Elastic constant C33 and mean nearest-neighbour distance of crystals that contain magnesium: calculated values

For 8 crystals that contain magnesium, the elastic constant C33 and mean nearest-neighbour distance were computed with PET-OMat-S in UPET 0.3.1, and the results appear in the table.

```
crystal      structure  C33 (GPa)  mean nearest-neighbour distance (Å)
Mg4Cd4Te7Se       P3m1      60.92                                 2.78
MgTiBi2S6           R3      71.08                                 2.52
MgZn3CdTe5         R3m      73.80                                 2.71
MgCd3SeS3         P3m1      81.57                                 2.55
MgPb2Se2S        P-3m1      83.39                                 2.90
Mg6Zn2CN        P4/mmm     123.14                                 2.34
MgCuPCl         P4/mmm     185.78                                 2.44
Na2MgMn3O8        R-3m     196.05                                 1.99
```

Crystals with a larger mean nearest-neighbour distance mostly had a lower elastic constant C33. Not every pair followed this tendency. MgPb2Se2S had the larger mean nearest-neighbour distance (2.90 Å against 2.52 Å for MgTiBi2S6), yet its elastic constant C33 was higher: 83.39 GPa against 71.08 GPa. The largest mean nearest-neighbour distance belonged to MgPb2Se2S (2.90 Å), the smallest to Na2MgMn3O8 (1.99 Å).